# Calculated electron affinity, minimum direct gap and ionisation energy of films that contain caesium

The following table gives electron affinity, minimum direct gap and ionisation energy for 10 films that contain caesium. The values were obtained with HSE06@PBE, as implemented in GPAW. Before these calculations, all structures had been relaxed with PBE.

```
crystal,crystal structure,film,electron affinity (eV),minimum direct gap (eV),ionisation energy (eV)
Cs2SeC2SN2(100),–,"8 Å, Se at the surface",1.29,4.756,5.992
Cs3RbAg2Au6Se6(010),–,"11 Å, Ag at the surface",3.28,1.921,5.185
CsSbF6(11-20),R-3,12.2 Å,3.91,7.396,11.310
CsGaS2(001),C2/c,8.3 Å,2.39,3.609,5.999
Cs3HBr2(11-20),P-6m2,4.9 Å,1.03,3.573,4.602
Cs2HgO2(110),I4/mmm,6.4 Å,1.19,3.542,4.737
CsNaCl2(11-20),R-3m,11.1 Å,1.22,5.417,6.632
Cs6IClO2(11-20),P-6m2,8.1 Å,1.01,2.754,3.761
CsTlICl(110),P4mm,3.5 Å,1.83,3.634,5.457
CsBSe3(001),P2_1/c,6.1 Å,2.57,2.549,5.107
```

Of the crystals listed, CsSbF6(11-20) has the largest minimum direct gap (7.396 eV) and Cs3RbAg2Au6Se6(010) the smallest (1.921 eV). Crystals with a larger minimum direct gap mostly have a higher ionisation energy as well. Cs3HBr2(11-20) and Cs3RbAg2Au6Se6(010) run against this tendency. The minimum direct gap is 3.573 eV for Cs3HBr2(11-20) and 1.921 eV for Cs3RbAg2Au6Se6(010), but the ionisation energy of Cs3HBr2(11-20), 4.602 eV, is lower than that of Cs3RbAg2Au6Se6(010), 5.185 eV.